Crystals that contain gallium: volume per atom and density

What follows are the calculated volume per atom and density of 14 crystals that contain gallium. The method was PBE+D4, and the program was CP2K. The mean atomic mass comes from the formula alone, not from the calculations.

| crystal | structure | volume per atom (Å³) | mean atomic mass (u) | density (g/cm³) |
|---|---|---|---|---|
| Al5Ga3N8 | P-4 | 10.81 | 29 | 4.38 |
| AlGaO3 | R3m | 9.83 | 29 | 4.89 |
| GaB2SbN2 | Cm | 14.32 | 40 | 4.66 |
| Ga2PN | P-4m2 | 15.54 | 46 | 4.93 |
| AlGa2In3N6 | P31m | 13.45 | 50 | 6.12 |
| GaP | zinc blende | 20.18 | 50 | 4.14 |
| GaP | NiAs type | 16.72 | 50 | 5.00 |
| Al3GaSb3P | Amm2 | 26.62 | 68 | 4.26 |
| Ga3SbAs2 | P3m1 | 24.93 | 80 | 5.34 |
| GaSb7As8 | Pm | 24.59 | 95 | 6.42 |
| Ga5In2Sb5As2 | Cm | 28.74 | 95 | 5.52 |
| AlGaIn3Sb5 | Cm | 32.62 | 105 | 5.34 |
| GaBi | wurtzite | 32.23 | 139 | 7.18 |
| GaIn3Bi4 | Pmm2 | 28.92 | 156 | 8.97 |

- There is a clear tendency here. The mean atomic mass is usually higher when the density is higher.
- AlGaO3 and GaP (zinc blende) go against this tendency. AlGaO3 has the higher density, 4.89 g/cm³ against 4.14 g/cm³. Yet its mean atomic mass is lower, 29 u against 50 u.
- Why is GaP (zinc blende) less dense than AlGaO3 despite its heavier atoms? The answer lies in volume. An atom of GaP (zinc blende) takes up 20.18 Å³ on average. An atom of AlGaO3 takes up 9.83 Å³, and that difference outweighs the mass.

These results say nothing about whether each crystal can be made. Some of them are purely theoretical.